Crystals that contain oxygen and their volume per atom and density

We calculate the volume per atom and density of 17 crystals that contain oxygen with rigid-ion Morse in LAMMPS, and the following table reports the results. The mean atomic mass does not come from the calculations. It follows directly from the formula. Calculations of this kind do not show whether all of these crystals can be made. Some of them exist only on paper.

```
crystal            mean atomic mass (u)  volume per atom (Å³)  density (g/cm³)
MgNi3O4 (Pm-3m)                      33                  9.27             5.92
TiSiO4 (P6_3mc)                      23                 20.01             1.94
Mg3ZnO4 (Imma)                       25                  9.41             4.46
ZrSn3O8 (I-42m)                      48                 11.44             6.96
Ba2ZrGeO6 (Fm-3m)                    53                 13.24             6.71
Ti3GeO8 (R3m)                        29                 22.63             2.10
CaMnO2 (C2/m)                        32                 12.31             4.28
ZrTi3O8 (Immm)                       30                 11.08             4.53
LiAlSn2O6 (Pmm2)                     37                 11.95             5.11
BaZrO3 (P6_3/mmc)                    55                 15.56             5.90
Mg5Zn3O8 (R3m)                       28                  9.35             4.95
BaGe3SnO9 (P-6c2)                    44                 16.05             4.57
Mg2Sn3O8 (C2/m)                      41                 12.49             5.45
Zr2TiO6 (I4/mmm)                     36                 10.71             5.62
Zr3TiO8 (Pmm2)                       37                 11.32             5.49
SiGeO4 (P-42_1m)                     27                  8.88             5.13
MgZn3O4 (Imm2)                       36                 10.88             5.43
```

ZrSn3O8 shows the highest density in the table (6.96 g/cm³), while TiSiO4 shows the lowest (1.94 g/cm³). The mean atomic mass and the density largely move together: where the mean atomic mass is higher, the density is usually higher too. BaGe3SnO9 and MgNi3O4 depart from the trend. With a mean atomic mass of 44 u, BaGe3SnO9 exceeds MgNi3O4 (33 u), yet the density of BaGe3SnO9, 4.57 g/cm³, is lower than that of MgNi3O4, 5.92 g/cm³. Although the atoms of BaGe3SnO9 weigh more than those of MgNi3O4, BaGe3SnO9 has the lower density. Its atoms occupy more space, 16.05 Å³ against 9.27 Å³, and this outweighs their greater mass.